## Films with (010) faces that contain oxygen: ionisation energy, band gap and surface energy

For this part of the report, 7 films with (010) faces that contain oxygen were calculated with PBEsol in Quantum ESPRESSO, and their ionisation energy, band gap and surface energy are given in the table.

| crystal | crystal structure | film | ionisation energy (eV) | band gap (eV) | surface energy (J/m²) |
|---|---|---|---|---|---|
| BaSr4O5(010) | Immm | 5.2 Å | 3.390 | 2.17 | 0.453 |
| YIn2Cu3O6(010) | C2/m | 10.1 Å | 4.681 | 0.85 | 0.861 |
| MgZn2O3(010) | Imm2 | 4.8 Å | 5.934 | 1.92 | 1.093 |
| ZrTiO4(010) | P2_1/m | 5.4 Å | 7.357 | 3.47 | 1.097 |
| GaHO2(010) | Pnma | 7.4 Å | 6.714 | 2.58 | 1.368 |
| TaAlO4(010) | C2/c | 15.0 Å | 7.026 | 3.08 | 1.828 |
| SiGeN2O(010) | Cc | 11.3 Å | 6.642 | 2.47 | 1.902 |

Of all the crystals in the table, SiGeN2O(010) had the highest surface energy (1.902 J/m²), and BaSr4O5(010) had the lowest surface energy (0.453 J/m²). When the crystals were compared, those with a higher surface energy mostly also had a higher ionisation energy. SiGeN2O(010) and ZrTiO4(010) went against this. With 1.902 J/m², SiGeN2O(010) had a higher surface energy than ZrTiO4(010), which had 1.097 J/m². Even so, the ionisation energy of SiGeN2O(010), 6.642 eV, was lower than that of ZrTiO4(010), 7.357 eV.